I calculated the minimum direct gaps of 13 crystals that contain lutetium with PBEsol, using GPAW, and the values are collected in the table below. Before these calculations I had relaxed the crystal structures with PBE. The mean atomic mass I list is simply worked out from the formula of each crystal.

```
crystal            structure  minimum direct gap (eV)  mean atomic mass (u)
LuYTa2O8                  P2                     4.35                  62.8
LuYAl2O6                  R3                     5.16                  41.4
La2LuAl3O9              Cmmm                     3.51                  45.2
Lu2Si2O7                C2/m                     4.53                  47.1
LaLu2YO6                 R32                     3.33                  67.4
Lu2GaInO6              P-6m2                     2.07                  63.0
LaLuO3      cubic perovskite                     1.46                  72.4
LuAlO3                   R3c                     5.04                  50.0
LaLuY2O6                  Cm                     3.51                  58.8
Lu2ScAlO6                 R3                     4.56                  51.8
LuAlCdC2               P-4m2                     1.16                  67.7
LuTlO2                  R-3m                     1.36                 102.8
LuYO3       cubic perovskite                     0.86                  62.4
```

I get the largest minimum direct gap for LuYAl2O6 (5.16 eV) and the smallest minimum direct gap for LuYO3 (0.86 eV). Where the minimum direct gap is larger, the mean atomic mass is mostly lower. One case that goes against this is LaLu2YO6 and LuYO3: LaLu2YO6 has the larger minimum direct gap of the two (3.33 eV against 0.86 eV), yet its mean atomic mass of 67.4 u is higher than the 62.4 u of LuYO3.